## Table of electron affinity, minimum direct gap and ionisation energy for films with (110) faces

This entry collects electron affinity, minimum direct gap and ionisation energy for 7 films with (110) faces. The values come from revTPSS calculations carried out in VASP. These calculations start from structures that had already been relaxed with PBEsol.

```
crystal           crystal structure                    film  electron affinity (eV)  minimum direct gap (eV)  ionisation energy (eV)
Si(110)                     diamond        15.4 Å, H-capped                   3.888                      0.8                     4.7
Cs2TiBr2Cl4(110)               Imm2                  18.0 Å                   4.293                      1.9                     6.2
Zn5Se3S2(110)                     –  10 Å, S at the surface                   3.742                      2.0                     5.8
CsKSe(110)             half-Heusler                  11.3 Å                   1.261                      2.1                     3.3
LiInSe2(110)                  I-42d                   8.4 Å                   3.987                      2.1                     6.1
LaSO(110)                      Cmce                  10.7 Å                   1.514                      2.1                     3.5
ZnSe(110)                         –  8 Å, Se at the surface                   3.570                      2.2                     5.7
```

There is a broad tendency for the electron affinity and the ionisation energy to rise together, with some exceptions. Compare Si(110) and Zn5Se3S2(110): the electron affinity is larger for Si(110) (3.888 eV as opposed to 3.742 eV), yet the ionisation energy of Si(110) is lower, at 4.7 eV against 5.8 eV. Cs2TiBr2Cl4(110) has the largest electron affinity in the table, at 4.293 eV, while CsKSe(110) has the smallest, at 1.261 eV.